**Table of point defects in crystals that contain niobium with maximum atomic spin moment and gap between filled and empty levels**

We calculate maximum atomic spin moment and gap between filled and empty levels for 10 point defects in crystals that contain niobium with r2SCAN, running the unnamed code, and list the results below.

```
crystal      crystal structure                                                               defect  max. spin moment of an atom (μB)  gap between filled and empty levels (eV)
NaLiTaNbO6                  R3                                  Nb-on-Na antisite, cell of 40 atoms                              0.88                                       0.4
LiNbO3                     R3c                                           Ge-doped, cell of 40 atoms                              0.25                                       0.0
LaNbO4                  I4_1/a                                                               25% Hf                              0.14                                       0.0
HfNb3O6                    R-3                                           Br-doped, cell of 40 atoms                              0.28                                       0.3
Ca2Nb2O7                 Fd-3m                                           Sn-doped, cell of 44 atoms                              0.25                                       0.0
TaNbO5                    Amm2  Ru-doped, +2.4% biaxial strain in the (001) plane, cell of 28 atoms                              1.46                                       0.9
Nb2O5                     C2/c                                           Fe-doped, cell of 28 atoms                              2.03                                       1.4
Ba3MgTaNbO9               P3m1                           Ba vacancy (site 2 of 3), cell of 29 atoms                              0.33                                       0.0
YNbO4                     P2/c                                          Y vacancy, cell of 23 atoms                              0.51                                       0.8
Ta3NbN4O4                   Cm                                           Ti-doped, cell of 48 atoms                              0.21                                       0.0
```

We see a general tendency for a larger gap between filled and empty levels to go with a larger maximum atomic spin moment. Not every pair follows the pattern. For Br-doped HfNb3O6 and the Ba vacancy in Ba3MgTaNbO9, the gaps between filled and empty levels are 0.3 eV and 0.0 eV, so Br-doped HfNb3O6 has the larger gap between filled and empty levels, yet the maximum atomic spin moments are 0.28 μB and 0.33 μB, and the maximum atomic spin moment of Br-doped HfNb3O6 is the smaller one.